Crystals that contain ruthenium and their calculated minimum direct gap, volume per atom and density

The following values are calculated, not measured: minimum direct gap, volume per atom and density for 7 crystals that contain ruthenium, obtained with LDA in SIESTA.

```
crystal                minimum direct gap (eV)  volume per atom (Å³)  density (g/cm³)
NbRuSb (half-Heusler)                     1.38                19.038            9.180
RuSe2 (Pnnm)                              1.02                18.147            7.900
RuAs2 (Pnnm)                              0.75                16.614            8.359
RuS2 (Pa-3)                               0.66                14.417            6.342
RuP2 (Pnnm)                               0.97                14.148            6.378
RuSi (P2_13)                              0.32                12.767            8.400
ZrRuN2 (C2/m)                             0.45                10.272            8.904
```

The volume per atom and the minimum direct gap broadly rise together. Crystals with a larger volume per atom mostly also have a larger minimum direct gap. An exception is RuAs2: its volume per atom (16.614 Å³) is larger than that of RuP2 (14.148 Å³), yet its minimum direct gap (0.75 eV) is smaller than that of RuP2 (0.97 eV). The largest minimum direct gap in the table belongs to NbRuSb (1.38 eV), and the smallest to RuSi (0.32 eV).

LDA usually gives volumes slightly smaller than measured, and therefore densities slightly too high.